### Crystals of space group Fd-3m: computed density, maximum zone-centre phonon frequency without LO shift and Fermi velocity

Listed here are the density, maximum zone-centre phonon frequency without LO shift and Fermi velocity of 8 crystals of space group Fd-3m. All values were obtained from r2SCAN calculations run in GPAW.

| crystal | density (g/cm³) | max. phonon at Γ, no LO shift (cm⁻¹) | mean Fermi velocity (×10⁵ m/s) |
|---|---|---|---|
| ZnCd | 8.0 | 119.4 | 15.8 |
| ZnAu | 13.5 | 138.2 | 15.0 |
| MgZn | 4.3 | 287.0 | 11.3 |
| LiCd | 5.3 | 329.7 | 10.9 |
| LiZn | 4.2 | 405.9 | 10.7 |
| LiPb | 7.0 | 201.2 | 6.5 |
| LiIn | 5.1 | 281.2 | 5.6 |
| LiAl | 1.8 | 363.6 | 5.3 |

The lowest density is obtained for LiAl (1.8 g/cm³) and the highest density for ZnAu (13.5 g/cm³). Density and maximum zone-centre phonon frequency without LO shift run roughly against each other: the crystals with a higher density mostly have a lower maximum zone-centre phonon frequency without LO shift. An exception is found for ZnAu and ZnCd: ZnAu has the higher density of the two (13.5 g/cm³ against 8.0 g/cm³), yet its maximum zone-centre phonon frequency without LO shift is higher (138.2 cm⁻¹ against 119.4 cm⁻¹). Of the crystals listed, 5 contain lithium. Their mean density is 4.7 g/cm³, against 8.6 g/cm³ for the remainder.